### Computed minimum direct gap and lattice parameter a for crystals of space group P3m1 that contain oxygen

This section records the minimum direct gap and lattice parameter a calculated for 7 crystals of space group P3m1 that contain oxygen. All values came from PBE+D3 calculations carried out in CP2K.

```json
[
  {"crystal": "CuBiO2", "minimum direct gap (eV)": 0.884, "a (Å)": 3.994},
  {"crystal": "KLiSO", "minimum direct gap (eV)": 0.527, "a (Å)": 4.396},
  {"crystal": "CsLiSO", "minimum direct gap (eV)": 0.779, "a (Å)": 4.876},
  {"crystal": "LaLuO3", "minimum direct gap (eV)": 4.409, "a (Å)": 3.774},
  {"crystal": "MgZn2O3", "minimum direct gap (eV)": 1.133, "a (Å)": 3.275},
  {"crystal": "RbLiSO", "minimum direct gap (eV)": 0.706, "a (Å)": 4.626},
  {"crystal": "LuBiO3", "minimum direct gap (eV)": 1.535, "a (Å)": 3.705}
]
```

The lattice parameter a and the minimum direct gap generally moved in opposite directions: a larger lattice parameter a mostly went with a smaller minimum direct gap. This tendency did not hold for CsLiSO and KLiSO. Although CsLiSO had the larger lattice parameter a (4.876 Å against 4.396 Å), its minimum direct gap of 0.779 eV was larger than the 0.527 eV of KLiSO. Another such case was found for LaLuO3 and MgZn2O3. Of the two, LaLuO3 had the larger lattice parameter a, at 3.774 Å compared with 3.275 Å for MgZn2O3, but its minimum direct gap was larger, at 4.409 eV against 1.133 eV.